# Table of mean nearest-neighbour distance, density and Fermi velocity for crystals of space group R-3m

Here are calculated mean nearest-neighbour distance, density and Fermi velocity for 9 crystals of space group R-3m. The calculations were done with PBE in the unnamed plane-wave code. I took the mean atomic mass straight from the formula, not from the calculations.

```
crystal  mean nearest-neighbour distance (Å)  mean atomic mass (u)  density (g/cm³)  mean Fermi velocity (×10⁵ m/s)
Al2AsP                                2.5680                    40             3.81                           7.067
CoPdO2                                1.9369                    49             7.77                           4.292
NiAgO2                                2.0019                    50             7.04                           2.260
AlCoCu2                               2.5768                    53             7.07                           3.839
FeNi3                                 2.5013                    58             8.67                           2.694
AlSn                                  3.1351                    73             5.24                          13.667
Ba2N                                  2.7611                    96             4.50                           2.806
PdPt                                  2.7895                   151            16.24                           3.325
SnPb                                  3.4733                   163             8.99                          12.657
```

On the whole, mean atomic mass rises with mean nearest-neighbour distance in this table, with some exceptions. Al2AsP does not fit the trend. Compared with NiAgO2, its mean nearest-neighbour distance is larger (2.5680 Å against 2.0019 Å), while its mean atomic mass is lower (40 u against 50 u). Ba2N and PdPt have nearly the same mean nearest-neighbour distance (2.7611 Å and 2.7895 Å), but clearly different mean atomic masses (96 u and 151 u). Compared with measurement, PBE volumes are usually slightly larger, and the densities correspondingly slightly smaller.